Crystals of three elements: volume per atom and density of states near the Fermi level

This entry covers 8 crystals of three elements. Their volume per atom and density of states near the Fermi level come from MS-PBEl calculations run in VASP.

```json
[
  {"crystal": "CuPt4Ir", "structure": "I422", "volume per atom (Å³)": 14.903, "DOS within 0.2 eV of the Fermi level (states/eV per atom)": 1.1},
  {"crystal": "VMo2N3", "structure": "R32", "volume per atom (Å³)": 9.617, "DOS within 0.2 eV of the Fermi level (states/eV per atom)": 0.5},
  {"crystal": "CdSnS2", "structure": "P4/mmm", "volume per atom (Å³)": 22.636, "DOS within 0.2 eV of the Fermi level (states/eV per atom)": 0.2},
  {"crystal": "LaAgO3", "structure": "cubic perovskite", "volume per atom (Å³)": 13.597, "DOS within 0.2 eV of the Fermi level (states/eV per atom)": 0.2},
  {"crystal": "Zr2AlSi2", "structure": "Immm", "volume per atom (Å³)": 17.249, "DOS within 0.2 eV of the Fermi level (states/eV per atom)": 0.4},
  {"crystal": "Ta2VN3", "structure": "R32", "volume per atom (Å³)": 10.118, "DOS within 0.2 eV of the Fermi level (states/eV per atom)": 0.0},
  {"crystal": "Nb6CN2", "structure": "P-31m", "volume per atom (Å³)": 13.587, "DOS within 0.2 eV of the Fermi level (states/eV per atom)": 0.4},
  {"crystal": "Nb2CoSi2", "structure": "Immm", "volume per atom (Å³)": 14.008, "DOS within 0.2 eV of the Fermi level (states/eV per atom)": 0.6}
]
```

Knowing the volume per atom of a crystal in this table tells you little about its density of states near the Fermi level. Of all the crystals listed, CuPt4Ir comes out with the highest density of states near the Fermi level (1.1 states/eV per atom), while Ta2VN3 has the lowest (0.0 states/eV per atom).